In the table below, 7 crystals that contain lead are listed together with their minimum direct gaps, which were calculated with TASK using VASP 6.6.1. The structures used here were obtained beforehand by relaxation with r2SCAN. The mean atomic mass is determined by the formula alone and does not come from the calculations.

<table>
<tr><th>crystal</th><th>mean atomic mass (u)</th><th>minimum direct gap (eV)</th></tr>
<tr><td>PbSe2 (I4/mcm)</td><td>122</td><td>1.0</td></tr>
<tr><td>InPbAsSe (R3m)</td><td>119</td><td>1.5</td></tr>
<tr><td>PbTiO3 (P2_1/m)</td><td>61</td><td>3.9</td></tr>
<tr><td>Hf3PbO8 (Immm)</td><td>73</td><td>2.4</td></tr>
<tr><td>MgPb2Se2S (P3m1)</td><td>105</td><td>2.0</td></tr>
<tr><td>ZrTiPb2O6 (P4/mmm)</td><td>65</td><td>2.6</td></tr>
<tr><td>Pb3TeSe2 (C2/c)</td><td>151</td><td>1.5</td></tr>
</table>

The largest minimum direct gap in the table is found for PbTiO3 (3.9 eV), the smallest for PbSe2 (1.0 eV). As a rule, the crystals with the larger minimum direct gap are those with the lower mean atomic mass. This does not hold for Pb3TeSe2 and PbSe2. The minimum direct gap of Pb3TeSe2 is larger (1.5 eV against 1.0 eV), but its mean atomic mass is higher (151 u against 122 u). Taken together, the 4 crystals that contain selenium give a mean minimum direct gap of 1.5 eV, the remaining ones a mean of 3.0 eV.

No statement on whether all of these crystals can be made follows from calculations of this kind, and some of them exist only on paper.